## Films with (11-20) faces: ionisation energy, electron affinity and band gap

The table below gives the ionisation energy, electron affinity and band gap of 15 films with (11-20) faces. All values were obtained from revPBE calculations carried out in SIESTA. The structures were not relaxed in this step but had already been optimised with PBE.

| crystal | crystal structure | film | ionisation energy (eV) | electron affinity (eV) | band gap (eV) |
|---|---|---|---|---|---|
| LiTaO3(11-20) | R3c | 7.8 Å | 6.726 | 3.627 | 3.10 |
| Al2Ga3P5(11-20) | R3m | 3.9 Å | 5.556 | 3.437 | 2.12 |
| LiAlO2(11-20) | R-3m | 7.1 Å | 5.540 | 2.153 | 3.39 |
| ScAlMgO4(11-20) | R3m | 4.9 Å | 5.140 | 1.568 | 3.57 |
| SiGe3(11-20) | P3m1 | 6.0 Å, H-capped | 4.957 | 2.869 | 2.09 |
| Al4InSb5(11-20) | R3m | 4.5 Å | 4.845 | 3.360 | 1.48 |
| B2PN(11-20) | R3m | 8.7 Å | 4.758 | 4.449 | 0.31 |
| CsRbI2(11-20) | R-3m | 10.8 Å | 4.753 | 0.935 | 3.82 |
| AlGaIn2Sb4(11-20) | R3m | 4.6 Å | 4.713 | 3.437 | 1.28 |
| Si2GeC(11-20) | R3m | 3.5 Å | 4.615 | 4.057 | 0.56 |
| Ga3Sb2As(11-20) | P3m1 | 8.6 Å | 4.495 | 3.658 | 0.84 |
| Al3GaPN3(11-20) | P3m1 | 8.3 Å | 4.394 | 3.644 | 0.75 |
| LaLuO3(11-20) | P3m1 | 5.6 Å | 3.647 | 0.561 | 3.09 |
| BaCd2BiSb(11-20) | P3m1 | 9.9 Å | 3.388 | 2.778 | 0.61 |
| YScInN3(11-20) | P3m1 | 8.4 Å | 3.106 | 2.266 | 0.84 |

In general, the band gap tends to be smaller where the electron affinity is larger. This tendency is not without exceptions. LiTaO3(11-20) has a larger electron affinity than YScInN3(11-20) (3.627 eV against 2.266 eV), yet its band gap is larger (3.10 eV against 0.84 eV). Of the crystals considered, B2PN(11-20) has the largest electron affinity, at 4.449 eV, whereas LaLuO3(11-20), at 0.561 eV, has the smallest.